Table of elastic constant C13, minimum optical phonon frequency and mean nearest-neighbour distance: crystals of space group I4mm

For each of 10 crystals of space group I4mm, the table lists the elastic constant C13, minimum optical phonon frequency and mean nearest-neighbour distance. These are computed values, obtained with PET-OMAD-S as implemented in UPET 0.3.1.

| crystal | C13 (GPa) | min. optical phonon at Γ (cm⁻¹) | mean nearest-neighbour distance (Å) |
|---|---|---|---|
| Pt6BiSb | 131.6 | 44 | 2.7780 |
| Hg4PbSe2S3 | 44.1 | 19 | 2.6632 |
| GaCuAg | 98.0 | 117 | 2.5916 |
| PtMoSi | 220.6 | 104 | 2.5431 |
| WSnS5 | 4.8 | 36 | 2.3152 |
| Zr2NbCN2 | 106.7 | 155 | 2.2262 |
| Hf2NbCN2 | 107.2 | 122 | 2.2153 |
| HfTaWC3 | 127.2 | 86 | 2.1931 |
| TiTaNbC3 | 119.4 | 146 | 2.1572 |
| Ti2NbCN2 | 119.5 | 178 | 2.0980 |

Of the crystals in the table, Ti2NbCN2 has the highest minimum optical phonon frequency (178 cm⁻¹) and Hg4PbSe2S3 the lowest (19 cm⁻¹). As a rule, the mean nearest-neighbour distance is smaller where the minimum optical phonon frequency is higher, though the rule is not strict. Compare GaCuAg with WSnS5. The minimum optical phonon frequency of GaCuAg is higher (117 cm⁻¹ against 36 cm⁻¹), while its mean nearest-neighbour distance is larger (2.5916 Å against 2.3152 Å), contrary to the tendency. Likewise, Zr2NbCN2 does not follow the tendency when set beside HfTaWC3. Although Zr2NbCN2 has a higher minimum optical phonon frequency than HfTaWC3 (155 cm⁻¹ and 86 cm⁻¹), its mean nearest-neighbour distance is larger, at 2.2262 Å against 2.1931 Å for HfTaWC3. Averaged over the 4 crystals that contain niobium, the minimum optical phonon frequency is 150 cm⁻¹. The remaining crystals give a mean of 68 cm⁻¹. Along Ti2NbCN2 178 cm⁻¹, Zr2NbCN2 155 cm⁻¹, Hf2NbCN2 122 cm⁻¹, where only one element moves down its group, the minimum optical phonon frequency falls step by step.